8 crystals of space group Pmn2_1 that contain oxygen were calculated with PBEsol in VASP. The table gives their formation energy and maximum atomic spin moment. The mean atomic mass is derived from the composition alone, not from the calculations.

| crystal | mean atomic mass (u) | formation energy (eV/atom) | max. spin moment of an atom (μB) |
|---|---|---|---|
| CuSO4 | 26.60 | −1.0996 | 0.4 |
| TiCrO4 | 27.31 | −2.5079 | 2.0 |
| TiMnO4 | 27.80 | −2.3998 | 2.7 |
| VCrO4 | 27.82 | −2.1788 | 2.2 |
| TiRuO4 | 35.49 | −2.1098 | 0.0 |
| LaTi2AlO6 | 35.76 | −3.0079 | 0.8 |
| GdYSc2O6 | 43.21 | −3.6476 | 6.8 |
| VWO5 | 44.97 | −2.2568 | 0.7 |

A larger maximum atomic spin moment tends to go with a lower formation energy in this set. TiMnO4 and LaTi2AlO6 go against this: TiMnO4 has the larger maximum atomic spin moment (2.7 μB against 0.8 μB), yet its formation energy is higher, −2.3998 eV/atom against −3.0079 eV/atom. Of all entries, GdYSc2O6 reaches the largest maximum atomic spin moment (6.8 μB), while TiRuO4 has the smallest (0.0 μB).